The following table gathers 8 films that contain nitrogen. For each of them, the ionisation energy and band gap were obtained by calculation with LDA in SIESTA 5.4.2. Before these calculations were made, the structures were relaxed with PBEsol, a different method.

```
crystal          crystal structure    film  ionisation energy (eV)  band gap (eV)
Sc3In2N5(100)                 C2/m   9.3 Å                     3.8            0.3
AlBN2(010)                      Cm   4.1 Å                     5.1            1.2
AlGaPN(11-20)                  R3m   8.6 Å                     4.8            0.3
ZnSiN2(11-20)                  R3m   4.6 Å                     5.7            1.1
NaPN2(110)                   I-42d  10.5 Å                     5.4            2.9
GaN(10-10)                wurtzite   5.5 Å                     6.0            2.0
Y2ScAlN4(11-20)                R3m   4.9 Å                     3.2            0.3
AlN(110)                 rock salt  11.5 Å                     4.8            1.2
```

The highest ionisation energy in the table belongs to GaN(10-10) (6.0 eV), the lowest to Y2ScAlN4(11-20) (3.2 eV). Crystals with a larger band gap tend to have a higher ionisation energy as well, though the rule is not without exceptions. Compare AlBN2(010) with ZnSiN2(11-20). The band gap is 1.2 eV for AlBN2(010) and 1.1 eV for ZnSiN2(11-20), so that of AlBN2(010) is larger. Even so, the ionisation energy of AlBN2(010), 5.1 eV, is lower than that of ZnSiN2(11-20), 5.7 eV.